Density of states near the Fermi level, change in volume per atom and substitution energy for a set of point defects in crystals that contain carbon

The table lists density of states near the Fermi level, change in volume per atom and substitution energy for 10 point defects in crystals that contain carbon. All values were calculated with PBEsol in VASP 6.6.1.

| crystal | crystal structure | defect | DOS within 0.4 eV of the Fermi level (states/eV per atom) | change in volume (%) | substitution energy (eV) |
|---|---|---|---|---|---|
| Al3InC3 | P-6m2 | As-doped, cell of 28 atoms | 0.2 | 4.27 | -1.1 |
| Y2H2C | P-3m1 | Si-doped, cell of 30 atoms | 0.3 | 3.60 | 0.6 |
| HfTa2C3 | P-3m1 | N-doped, cell of 24 atoms | 0.3 | -0.41 | -1.5 |
| Si2GeC | P3m1 | Bi-doped, cell of 36 atoms | 0.3 | 1.90 | 2.5 |
| Hf2TiCN2 | P3m1 | Ge-doped, cell of 24 atoms | 0.3 | 5.03 | 3.7 |
| Ti3GeC2 | P6_3/mmc | As-doped, cell of 48 atoms | 0.3 | -0.10 | -0.2 |
| ZrTaCN | P4/mmm | Se-doped, cell of 32 atoms | 0.3 | 4.18 | 4.8 |
| Ta2C | CdI2 type | O-doped, cell of 27 atoms | 0.3 | -0.27 | -1.5 |
| Ti3NbAl2C2 | P3m1 | Hf-doped, cell of 32 atoms | 0.4 | 0.94 | 0.0 |
| Ti4CN | Cmmm | Sn-doped, cell of 24 atoms | 0.6 | 1.74 | 3.2 |

At 5.03 %, the change in volume per atom of Ge-doped Hf2TiCN2 is the largest in the table. The smallest is that of N-doped HfTa2C3, at -0.41 %. A higher substitution energy mostly goes with a larger change in volume per atom here. Compare Sn-doped Ti4CN (substitution energy 3.2 eV, change in volume per atom 1.74 %) with As-doped Al3InC3 (substitution energy -1.1 eV, change in volume per atom 4.27 %). Sn-doped Ti4CN has the higher substitution energy, yet the smaller change in volume per atom.

All defects are taken as neutral, with energies referred to exchange of atoms with the pure elements.